We calculated formation energy, volume per atom and net spin moment per atom outside the frozen 4f shells for 10 crystals that contain iron. The runs used PBE in VASP 6.6.1. Results are in the table.

| crystal | formation energy (eV/atom) | volume per atom (Å³) | net moment per atom, without frozen 4f (μB) |
|---|---|---|---|
| Sm4FeNi2Si8 (Pmm2) | -0.72 | 17.81 | 0.03 |
| TbAl10Fe2 (Cmcm) | -0.36 | 15.64 | 0.00 |
| NdFeGeSn (Immm) | -0.34 | 21.33 | 0.37 |
| Ca2Pr3Al8Fe (R3m) | -0.31 | 22.66 | 0.00 |
| Tm2Fe3Ge3 (Amm2) | -0.22 | 16.73 | 0.79 |
| HoFe6Ge2Sn4 (P6/mmm) | -0.18 | 16.28 | 0.95 |
| Dy2Ga3Fe14C2 (C2/m) | -0.15 | 12.73 | 1.22 |
| Tb2Ga3Fe14C2 (C2/m) | -0.14 | 12.78 | 1.22 |
| DyFe3BC2 (P6_3mc) | -0.05 | 11.28 | 0.37 |
| SmZn2Fe9 (P6_3/mmc) | 0.08 | 13.67 | 1.54 |

Ca2Pr3Al8Fe has the largest volume per atom in the table, at 22.66 Å³. DyFe3BC2 has the smallest, at 11.28 Å³. Sorting by volume per atom roughly reverses the order by formation energy. A larger volume per atom mostly means a lower formation energy. Ca2Pr3Al8Fe and Sm4FeNi2Si8 do not fit. With 22.66 Å³ against 17.81 Å³, Ca2Pr3Al8Fe has the larger volume per atom. Its formation energy, -0.31 eV/atom, is nonetheless higher than that of Sm4FeNi2Si8, -0.72 eV/atom. The same kind of exception occurs for Tm2Fe3Ge3 and TbAl10Fe2. Tm2Fe3Ge3 has the larger volume per atom, 16.73 Å³ compared with 15.64 Å³. Its formation energy, however, is higher, -0.22 eV/atom compared with -0.36 eV/atom.

Not every crystal here is known to be possible to make. Some exist only on paper. Calculations of this kind do not settle that.